## Calculated bulk modulus and band gap across crystals of four elements

The table below lists the bulk modulus and band gap of 7 crystals of four elements, all calculated with optB88-vdW in CP2K 2026.2.

```
crystal            bulk modulus (GPa)  band gap (eV)
Zn3HgSeS3 (P3m1)                 60.6           0.56
Ba2TiSnO6 (Fm-3m)               147.2           2.43
AlInAsP (P3m1)                   62.2           0.49
SnPbTeS (P4/mmm)                 42.8           0.00
YScAlN3 (P3m1)                  190.4           0.39
HfTiCN (P4/mmm)                 259.9           0.00
AlGaInAs3 (P3m1)                 56.6           0.00
```

Knowing the bulk modulus of a crystal in this set tells you little about its band gap.

These results do not show which of the crystals can be made, and some of them have only ever existed on paper.